Films with (001) faces: mean nearest-neighbour distance and surface energy

Here is what I got for 11 films with (001) faces. The table lists their mean nearest-neighbour distance and surface energy, all calculated with PET-OMAD-S in UPET.

| crystal | crystal structure | film | mean nearest-neighbour distance (Å) | surface energy (J/m²) |
|---|---|---|---|---|
| MgTi2O5(001) | Cmcm | 10.1 Å | 1.84 | 1.272 |
| PdGe(001) | Pnma | 12.7 Å | 2.49 | 1.310 |
| NbPdSi(001) | Pnma | 11.1 Å | 2.49 | 2.340 |
| GaPd2(001) | Pnma | 11.7 Å | 2.51 | 1.615 |
| Mg3Ru2(001) | P4_132 | 3.5 Å | 2.60 | 1.449 |
| HfGe2(001) | Cmcm | 3.8 Å | 2.61 | 1.384 |
| AuSn2(001) | Pbca | 11.8 Å | 2.70 | 0.613 |
| Al(001) | fcc | 8.0 Å | 2.84 | 1.083 |
| ScSb(001) | rock salt | 11.8 Å | 2.86 | 0.625 |
| Mg(001) | fcc | 20.3 Å | 3.16 | 0.736 |
| Na(001) | Pm-3n | 10.8 Å | 3.39 | 0.225 |

Of all the entries, Na(001) comes out with the largest mean nearest-neighbour distance (3.39 Å), while the smallest mean nearest-neighbour distance belongs to MgTi2O5(001) (1.84 Å). The mean nearest-neighbour distance and the surface energy run against each other fairly well: a larger mean nearest-neighbour distance mostly means a lower surface energy, with some exceptions. It doesn't hold for every pair. For GaPd2(001) I get a mean nearest-neighbour distance of 2.51 Å and a surface energy of 1.615 J/m², for MgTi2O5(001) a mean nearest-neighbour distance of 1.84 Å and a surface energy of 1.272 J/m², so GaPd2(001) has the larger mean nearest-neighbour distance but its surface energy is higher.